Using Quantum ESPRESSO 7.5 with BLYP, the band gaps of 13 crystals that contain lead were calculated, and they are listed in the following table. Before these calculations, the structures were relaxed with a different method, PBEsol. The column for mean atomic mass follows from the formula of each crystal and does not depend on the calculations.

| crystal | structure | band gap (eV) | mean atomic mass (u) |
|---|---|---|---|
| Pb2TeS | R3m | 0.7 | 144 |
| Pb4SeS3 | Pm-3m | 0.4 | 125 |
| Ta2Pb3O8 | C2 | 3.1 | 85 |
| Ba2HfPbO6 | P4/mmm | 0.5 | 76 |
| CaHf2PbO6 | Pmm2 | 3.4 | 70 |
| HfTi2Pb3O9 | Pmm2 | 2.2 | 69 |
| LaScPbO4 | I4mm | 2.2 | 65 |
| ZrTi2Pb3O9 | Pmm2 | 2.2 | 64 |
| FePbO3 | cubic perovskite | 0.0 | 62 |
| HfAl2PbO6 | I-42m | 2.7 | 54 |
| CaZr2PbO6 | Pmm2 | 3.4 | 53 |
| SrTi2PbO6 | I-42m | 2.0 | 49 |
| Sc2ZrPbO6 | P2_1/c | 0.7 | 48 |

In this table, the band gap and the mean atomic mass show no clear relation.